The table below gives the effective hole mass and minimum direct gap of 12 crystals that contain sulfur, calculated with r2SCAN in VASP 6.6.1. Note on method: the structures were relaxed with PBEsol ahead of, and independently of, the calculations reported here.

| crystal | hole mass (mₑ) | minimum direct gap (eV) |
|---|---|---|
| Hf3TeSe4S (Cm) | 0.3 | 1.4 |
| BiSbTe2S (Pm) | 0.1 | 0.4 |
| Ge3PbS4 (Cm) | 0.3 | 1.4 |
| HgSO4 (F-43m) | 5.9 | 2.5 |
| Al2CdS4 (spinel) | 0.7 | 3.0 |
| Mg4Ta2S9 (P-3c1) | 0.6 | 1.4 |
| CsCSN (Pnma) | 4.0 | 4.6 |
| Ga2CS (R3m) | 0.3 | 1.5 |
| HfP2S6 (Fdd2) | 1.6 | 2.7 |
| CdPbTeS (P3m1) | 0.4 | 1.4 |
| MgCd2Se2S (Cmc2_1) | 0.5 | 2.0 |
| FeTeS (Pmn2_1) | 0.6 | 0.8 |

The effective hole mass ranges from 0.1 mₑ for BiSbTe2S up to 5.9 mₑ for HgSO4. As a rule, though not without exceptions, the crystals with a larger minimum direct gap are also those with a larger effective hole mass. One departure from the trend involves Ga2CS and FeTeS. The minimum direct gap is 1.5 eV for Ga2CS and 0.8 eV for FeTeS, whereas the effective hole mass is 0.3 mₑ and 0.6 mₑ respectively, so the effective hole mass of Ga2CS is smaller despite its larger minimum direct gap.